This table covers 12 crystals of space group I-4 that contain sulfur. For each it gives shear modulus, lattice parameter a and bulk modulus, as calculated with r2SCAN using GPAW 26.7.0.

| crystal | shear modulus (GPa) | a (Å) | bulk modulus (GPa) |
|---|---|---|---|
| ZnBeGaCuS4 | 43.78 | 5.242 | 88.0 |
| ZnAlCdAgS4 | 23.16 | 5.699 | 70.3 |
| In2CdS4 | 16.23 | 5.717 | 32.6 |
| Ga4Ge2SeS | 36.86 | 5.663 | 64.3 |
| GeSnS4 | 11.79 | 5.796 | 19.6 |
| In4SeC2S | 38.72 | 5.631 | 84.3 |
| ZnCu2SiS4 | 38.20 | 5.274 | 86.4 |
| NaSrLiGeS4 | 19.03 | 6.828 | 40.4 |
| ZnAg2SiS4 | 20.35 | 5.714 | 68.7 |
| Li2ZnSiS4 | 23.45 | 5.570 | 48.3 |
| InTlAg2S4 | 13.22 | 5.918 | 56.7 |
| ZnInCdCuS4 | 25.82 | 5.593 | 71.4 |

Of these crystals, NaSrLiGeS4 has the largest lattice parameter a, at 6.828 Å. ZnBeGaCuS4 has the smallest lattice parameter a, at 5.242 Å. Where the shear modulus is higher, the lattice parameter a is mostly smaller. Not every pair fits. For Ga4Ge2SeS the shear modulus is 36.86 GPa, for Li2ZnSiS4 it is 23.45 GPa, so Ga4Ge2SeS has the higher shear modulus. Its lattice parameter a, 5.663 Å, is still larger than that of Li2ZnSiS4, 5.570 Å. Averaged over the 3 crystals that contain germanium, the lattice parameter a is 6.096 Å. For the others it is 5.595 Å. Some of these crystals exist only on paper. Calculations of this kind do not show which ones can be made.